# Table of surface energy, work function and mean nearest-neighbour distance for films that contain silicon

This table holds surface energy, work function and mean nearest-neighbour distance for 13 films that contain silicon. The values come from PBE calculations run in CP2K.

| crystal | crystal structure | film | surface energy (J/m²) | work function (eV) | mean nearest-neighbour distance (Å) |
|---|---|---|---|---|---|
| NiSi2(111) | fluorite | 15.6 Å | 1.04 | 4.526 | 2.34 |
| MoSi2(0001) | P6_222 | 13.1 Å | 2.01 | 4.182 | 2.51 |
| LuSi2(11-20) | P6/mmm | 10.2 Å | 0.57 | 3.888 | 2.54 |
| TiSi(110) | rock salt | 9.0 Å | 1.96 | 4.492 | 2.51 |
| NiPdSi2(010) | P2_1/m | 6.8 Å | 1.55 | 4.640 | 2.29 |
| ZrSi(001) | Cmcm | 9.4 Å | 1.79 | 3.631 | 2.58 |
| TiSi2(001) | Fddd | 12.8 Å | 1.93 | 3.654 | 2.52 |
| PtIrSi2(010) | P2_1/m | 5.3 Å | 1.92 | 4.906 | 2.37 |
| TiPtSi2(100) | Pmn2_1 | 8.1 Å | 1.08 | 4.457 | 2.52 |
| CoPtSi4(101) | P4/mmm | 6.4 Å | 1.03 | 4.883 | 2.33 |
| CoSi2(110) | fluorite | 7.6 Å | 1.73 | 4.983 | 2.32 |
| TiTaSiGe(100) | Pmn2_1 | 3.5 Å | 1.70 | 4.010 | 2.58 |
| ZrSiS(100) | P4/nmm | 5.3 Å | 1.76 | 4.432 | 2.56 |

The work function ranges from 3.631 eV for ZrSi(001) up to 4.983 eV for CoSi2(110). The mean nearest-neighbour distance and the work function tend to move in opposite directions: a larger mean nearest-neighbour distance usually comes with a smaller work function. Compare ZrSiS(100) with TiSi2(001). With 2.56 Å, ZrSiS(100) has a larger mean nearest-neighbour distance than TiSi2(001) (2.52 Å), and still its work function of 4.432 eV is larger than that of TiSi2(001), which is 3.654 eV. For the 3 crystals that contain platinum, the mean work function is 4.749 eV. For all other crystals it is 4.244 eV.